## Crystals of three elements compared by formation energies

Below are 10 crystals of three elements. The formation energies shown for them are r2SCAN+D3(BJ) results from GPAW. The mean atomic mass needs no calculation of this kind. You can read it off the formula.

```
crystal    structure  mean atomic mass (u)  formation energy (eV/atom)
Sb4Te3S3        C2/m                    97                      −0.177
Sb4Te5Se        C2/m                   120                      −0.156
TiSn2Se6        C2/m                    84                      −0.680
YTaS6             Pm                    58                      −1.266
In3SbTe6          Pm                   123                      −0.323
SiSeS           P3m1                    46                      −0.533
TiReS4         P-3m1                    60                      −0.946
HfTeSe        P2_1/m                   128                      −1.269
ZnHgSe2        P-3m1                   106                      −0.386
Mo4Te3Se5       P3m1                    97                      −0.572
```

Now compare the mean atomic mass with the formation energy. In this table there is no clear relation between them. 3 of the crystals contain antimony. Their average formation energy comes to −0.219 eV/atom. The other crystals average −0.807 eV/atom. In the table, Sb4Te5Se has the highest formation energy. That value is −0.156 eV/atom. At the other end sits HfTeSe, with −1.269 eV/atom.